### Comparing lattice parameter a and band gap across crystals with the rock-salt structure

For 10 crystals with the rock-salt structure, we worked out the lattice parameter a and band gap. The method was SCAN, and the program was VASP. The table shows the values. The mean atomic mass is not a calculated result. It follows from the formula.

```
crystal   a (Å)  mean atomic mass (u)  band gap (eV)
KCl      6.2612                  37.3            5.8
GeS      5.3944                  52.3            0.0
NbN      4.4055                  53.5            0.0
AgF      4.8987                  63.4            0.0
AgCl     5.5198                  71.7            1.3
NaI      6.4236                  74.9            4.5
GeSe     5.6201                  75.8            0.0
AgBr     5.7614                  93.9            1.2
AgI      6.0941                 117.4            1.0
SnSb     6.1209                 120.2            0.0
```

Crystals with a larger band gap mostly have a larger lattice parameter a as well. This is a trend, not a strict rule. AgCl and SnSb go against this trend. The band gap of AgCl is larger (1.3 eV against 0.0 eV). But its lattice parameter a is smaller (5.5198 Å against 6.1209 Å). In the series AgF 0.0 eV, AgCl 1.3 eV, AgBr 1.2 eV, AgI 1.0 eV, one element moves down its group. The band gap does not change in one direction only.